### Computed densities of states near the Fermi level of crystals that contain oxygen

For 7 crystals that contain oxygen, the densities of states near the Fermi level given below were calculated with WC using Elk. The calculations start from structures that had already been relaxed with PBE. The column for mean atomic mass reflects only the formula of each crystal, not any calculated property.

| crystal | structure | mean atomic mass (u) | DOS within 0.2 eV of the Fermi level (states/eV per atom) |
|---|---|---|---|
| W2CO | P-6m2 | 99 | 0.507 |
| TaPbO3 | cubic perovskite | 87 | 0.435 |
| BaTaO3 | cubic perovskite | 73 | 0.242 |
| CaTaO3 | cubic perovskite | 54 | 0.239 |
| SrTaO3 | cubic perovskite | 63 | 0.234 |
| BaCd3O4 | Pm-3m | 67 | 0.147 |
| Nb2CO | P-6m2 | 53 | 0.126 |

Among the crystals listed, W2CO has the highest density of states near the Fermi level, at 0.507 states/eV per atom, and Nb2CO the lowest density of states near the Fermi level, at 0.126 states/eV per atom. The mean atomic mass and the density of states near the Fermi level tend to rise together in this table. One departure from the trend concerns BaCd3O4 and CaTaO3. The mean atomic mass is 67 u for BaCd3O4 and 54 u for CaTaO3, while the density of states near the Fermi level is 0.147 states/eV per atom and 0.239 states/eV per atom respectively, so the density of states near the Fermi level of BaCd3O4 is lower.